Below are the minimum optical phonon frequency and density of 11 crystals that contain phosphorus. We calculated them with PBE, using the unnamed plane-wave code. Bear in mind that the mean atomic mass is not a computed value. The formula fixes it.

```
crystal,structure,mean atomic mass (u),min. optical phonon at Γ (cm⁻¹),density (g/cm³)
Au2PbP2,Cmcm,133,20.2,10.16
Cd2PbP2,P-4m2,99,43.4,6.88
Au2SiP2,Cmcm,97,-92.7,8.06
Hf2Si2PBr,P4mm,87,88.9,8.02
Ga6Sb3As2P,P31m,80,47.2,5.08
BaCdPF,P4/nmm,75,51.5,5.44
Sc8P3I3,C2/m,60,47.8,4.15
BiPO4,I4_1/amd,51,74.5,6.21
NiP,NiAs type,45,101.3,5.92
Al2AsP,R-3m,40,130.2,3.81
BP,R-3m,21,202.3,2.94
```

BP has the highest minimum optical phonon frequency in the table, at 202.3 cm⁻¹. Au2SiP2 has the lowest minimum optical phonon frequency, at -92.7 cm⁻¹. Crystals with a higher mean atomic mass tend to have a lower minimum optical phonon frequency. The rule is not strict. Compare Hf2Si2PBr and Sc8P3I3. Hf2Si2PBr has the higher mean atomic mass, 87 u against 60 u. But its minimum optical phonon frequency, 88.9 cm⁻¹, is higher than the 47.8 cm⁻¹ of Sc8P3I3.

Some frequencies in the table are negative. By convention these are imaginary frequencies. Where one appears, the structure is not stable in this form. Not all of these crystals are known to be makeable. Some exist only on paper, and these calculations do not settle the matter.